This table holds calculated density, elastic constant C11 and transverse speed of sound for 15 crystals of space group P4/mmm that contain tungsten. The method was PBEsol, run in the unnamed code.

```
crystal   density (g/cm³)  C11 (GPa)  transverse speed of sound (km/s)
Ta2IrW              18.89     374.79                               2.2
AgIr2W              18.59     460.85                               2.4
Pt2WMo              18.53     622.11                               2.9
Ta3W                17.70     330.61                               2.0
TiIr2W              17.41     534.14                               2.7
W3Mo                17.23     506.76                               2.9
Rh2WMo              14.05     624.24                               3.5
AlCo2W              11.44     463.43                               3.6
AlCu2W              10.80     311.78                               2.8
Nb4WMo5             10.64     437.05                               3.1
TaAl5CuW             7.87     236.15                               3.5
NbWSi4               7.76     339.97                               4.7
Al5AgWMo             7.15     247.68                               3.6
NbAl6W               5.97     217.69                               3.9
Al6CuW               5.72     160.34                               2.2
```

On the whole, a crystal with a higher elastic constant C11 also has a higher density. This is a tendency, not a law. Rh2WMo is an exception. Its elastic constant C11 is higher than that of Ta2IrW (624.24 GPa against 374.79 GPa). Yet its density is lower: 14.05 g/cm³ against 18.89 g/cm³. Take the averages. The 6 crystals that contain aluminium come to 8.16 g/cm³ in density, and the rest to 15.64 g/cm³.